## Calculated mean nearest-neighbour distance and band gap of crystals of 5 elements

We calculated the mean nearest-neighbour distance and band gap of 9 crystals of 5 elements with r2SCAN, using the unnamed code, and the results are listed below.

```
crystal          structure  mean nearest-neighbour distance (Å)  band gap (eV)
Sr2CaMgCu4As4         C2/m                                2.626           0.00
LiNb2AgN3F3             C2                                1.949           1.49
Zn2Cd2TeSe2S          P3m1                                2.507           0.28
Al2B4Sb2As3P            Cm                                2.176           0.74
Al2GaBSbAs5            R3m                                2.373           0.00
Zr2HfSnS2O6           Fmm2                                2.076           2.50
ScAlGa4In2Se12          P1                                2.498           0.89
Ni2Pd2Ir4Si5Ge3         Pm                                2.402           0.00
BaCaInRuO6           F-43m                                2.143           1.08
```

Sr2CaMgCu4As4 comes out on top in mean nearest-neighbour distance, at 2.626 Å, while LiNb2AgN3F3 sits at the bottom with 1.949 Å. Crystals with a larger mean nearest-neighbour distance tend to have a smaller band gap, though not in every case. The tendency does not hold for Zn2Cd2TeSe2S and Al2GaBSbAs5. The mean nearest-neighbour distance of Zn2Cd2TeSe2S is 2.507 Å and that of Al2GaBSbAs5 is 2.373 Å, but the band gap of Zn2Cd2TeSe2S (0.28 eV) is larger than that of Al2GaBSbAs5 (0.00 eV).